# The basal-plane thermal expansion coefficient at 300 K and elastic constant C12 of crystals of three elements

VASP was used to compute the basal-plane thermal expansion coefficient at 300 K and elastic constant C12 of 8 crystals of three elements with PBEsol. The table collects the results.

```
crystal   structure  basal-plane thermal expansion coefficient at 300 K (×10⁻⁶/K)  C12 (GPa)
K2PtCl4      P4/mmm                                                          32.6          6
KCdAs        P4/nmm                                                          22.0         12
Pb3TeSe2      P-3m1                                                          18.8         25
NaScS2         R-3m                                                          13.2         32
Sc2AlN3       P-3m1                                                           7.7        125
ZrSiS        P4/nmm                                                           7.2         85
TiNbN2        P-6m2                                                           5.7        187
ZrMoC2        P-6m2                                                           5.2        192
```

ZrMoC2 has the highest elastic constant C12 in the table, at 192 GPa. K2PtCl4 has the lowest, at 6 GPa. Sort the crystals by elastic constant C12, and the basal-plane thermal expansion coefficient at 300 K mostly falls as you go. The tendency does not hold for Sc2AlN3 and ZrSiS. With 125 GPa against 85 GPa, Sc2AlN3 has the higher elastic constant C12, but with 7.7 ×10⁻⁶/K against 7.2 ×10⁻⁶/K, its basal-plane thermal expansion coefficient at 300 K is larger.